**Calculated elastic constant C44, bulk modulus and transverse speed of sound of crystals that contain phosphorus**

Calculations with GFN1-xTB in tblite were carried out for 8 crystals that contain phosphorus, and the resulting elastic constant C44, bulk modulus and transverse speed of sound are tabulated below.

| crystal | structure | C44 (GPa) | bulk modulus (GPa) | transverse speed of sound (km/s) |
|---|---|---|---|---|
| In6As3P2N | P31m | 13 | 58.75 | 1.817 |
| Al6As5P | P3m1 | 26 | 68.43 | 2.840 |
| Al2GaIn4P7 | R3m | 26 | 68.92 | 2.694 |
| In5SbP4 | I-4 | 27 | 63.25 | 2.038 |
| Al2InAsP4 | P3m1 | 28 | 67.36 | 2.350 |
| AlGa7As6P2 | R3 | 36 | 58.10 | 2.658 |
| AlInP2 | P-4m2 | 37 | 69.53 | 2.861 |
| B4P3N | P6_3mc | 137 | 198.02 | 7.356 |

As a rule, though not without exceptions, the bulk modulus is higher for those crystals whose transverse speed of sound is higher. Exceptions do occur. For AlGa7As6P2, a transverse speed of sound of 2.658 km/s is found together with a bulk modulus of 58.10 GPa, and for In5SbP4, a transverse speed of sound of 2.038 km/s together with a bulk modulus of 63.25 GPa. Thus AlGa7As6P2 has the higher transverse speed of sound, but its bulk modulus is lower. A mean transverse speed of sound of 2.352 km/s is obtained for the 5 crystals that contain indium, and one of 4.285 km/s for the rest.